For 7 crystals that contain nitrogen, this entry gives density, formation energy, volume per atom and maximum zone-centre phonon frequency without LO shift as obtained from SevenNet-0 calculations in SevenNet.

| crystal | structure | density (g/cm³) | formation energy (eV/atom) | volume per atom (Å³) | max. phonon at Γ, no LO shift (cm⁻¹) |
|---|---|---|---|---|---|
| Ca2IN | R-3m | 3.9 | -1.2664 | 23.325 | 341.6 |
| ZrHfN2 | C2/m | 10.3 | -1.7209 | 11.990 | 624.6 |
| TaW3N4 | Pmm2 | 15.6 | -0.3905 | 10.486 | 512.1 |
| Cr4C3N | Pm-3m | 6.2 | -0.0974 | 8.588 | 408.1 |
| ZrNbMo2N4 | P4/mmm | 8.2 | -0.7155 | 10.910 | 426.1 |
| LuTaN2F2 | P-4m2 | 9.9 | -2.2631 | 11.842 | 605.4 |
| TaV3N4 | Pmm2 | 8.5 | -0.9918 | 9.535 | 556.9 |

A larger volume per atom goes, on the whole, with a lower formation energy. Against the trend, Ca2IN combines a larger volume per atom than LuTaN2F2 (23.325 Å³ versus 11.842 Å³) with a higher formation energy (-1.2664 eV/atom versus -2.2631 eV/atom).